The table lists the substitution energy, change in volume per atom and distance to the site's neighbours of 10 point defects in crystals that contain titanium, calculated with PBEsol in the unnamed plane-wave code.

```
crystal   crystal structure                      defect  substitution energy (eV)  change in volume (%)  mean distance to neighbours (Å)
HfTiSe4                  Pc   N-doped, cell of 24 atoms                      1.02                  -1.0                            1.984
TiPt3              P6_3/mmc   V-doped, cell of 32 atoms                      1.93                  -0.3                            2.751
ZrTi4N5                C2/m  Mo-doped, cell of 30 atoms                      2.87                   0.3                            2.180
Ti2CuAg                P4mm  Nb-doped, cell of 32 atoms                      0.46                   0.4                            2.890
TiSiGe                 F222  Al-doped, cell of 36 atoms                      0.40                   0.6                            2.734
TiPtSi                 Pnma  Al-doped, cell of 24 atoms                      0.81                   0.8                            2.608
CaTiGeO5               C2/c  Ta-doped, cell of 32 atoms                      1.22                   1.2                            1.983
TiB                    Pnma  Sc-doped, cell of 32 atoms                      1.14                   1.4                            2.422
Ti2InN             P6_3/mmc   B-doped, cell of 32 atoms                      2.52                   1.7                            2.137
TiNiSi2                Pmmm  Zn-doped, cell of 32 atoms                      0.78                   1.7                            2.678
```

The distance to the site's neighbours hardly differs between N-doped HfTiSe4 and Ta-doped CaTiGeO5 (1.984 Å, 1.983 Å), while the change in volume per atom does: -1.0 % against 1.2 %. In this table the distance to the site's neighbours and the change in volume per atom show no clear relation.

The defects are neutral, and their energies are for atoms exchanged with the pure elements.